For 7 films with (100) faces that contain sulfur I calculated the surface energy, band gap and electron affinity with PBE, using SIESTA, and collected the results in the table below.

| crystal | crystal structure | film | surface energy (J/m²) | band gap (eV) | electron affinity (eV) |
|---|---|---|---|---|---|
| Nb2S5(100) | C2 | 19.5 Å | 0.156 | 0.6 | 5.47 |
| Pb4TeS3(100) | C2/m | 21.3 Å | 0.468 | 0.8 | 4.21 |
| Sn2SeS(100) | Pmn2_1 | 6.2 Å | 0.434 | 0.8 | 4.19 |
| Cd4HgS5(100) | I-4m2 | 4.2 Å | 0.321 | 2.1 | 3.70 |
| La4S3N2(100) | Pnnm | 6.8 Å | 0.700 | 1.6 | 3.01 |
| Pb2SeS(100) | Pmmn | 4.3 Å | 0.227 | 1.7 | 3.01 |
| K2S3(100) | Cmc2_1 | 11.0 Å | 0.291 | 1.4 | 2.95 |

In this set, Cd4HgS5(100) has the largest band gap, 2.1 eV, and Nb2S5(100) the smallest, 0.6 eV. On the whole, band gap and electron affinity move in opposite directions here. Where the band gap is larger, the electron affinity is usually smaller. Cd4HgS5(100) and K2S3(100) go against the trend. The band gap is larger for Cd4HgS5(100) (2.1 eV versus 1.4 eV), but the electron affinity of Cd4HgS5(100) (3.70 eV) is larger than that of K2S3(100) (2.95 eV).